Using GPAW with r2SCAN, we calculated the band gaps of 8 crystals that contain gallium, and the results are collected in the table. Geometries come from an earlier relaxation with PBEsol. Mean atomic mass is not a calculated result but follows from the chemical formula.

| crystal | band gap (eV) | mean atomic mass (u) |
|---|---|---|
| GaAu5 (R32) | 0.000 | 175.8 |
| GaSn11 (Cm) | 0.000 | 114.6 |
| Ga2In2SbAs3 (Cm) | 0.000 | 89.5 |
| Ga2SbN (P-4m2) | 0.000 | 68.8 |
| Ga2AsP (R3m) | 1.519 | 61.3 |
| AlGa2As2P (Imm2) | 1.750 | 57.9 |
| AlGaPbO4 (Cc) | 4.188 | 52.6 |
| MgScGaO4 (Imma) | 4.073 | 29.0 |

As a rule, though not always, the entries with a higher mean atomic mass show a smaller band gap. For AlGaPbO4 (mean atomic mass 52.6 u, band gap 4.188 eV) and MgScGaO4 (mean atomic mass 29.0 u, band gap 4.073 eV), the tendency fails: the higher mean atomic mass belongs to AlGaPbO4, yet its band gap is larger.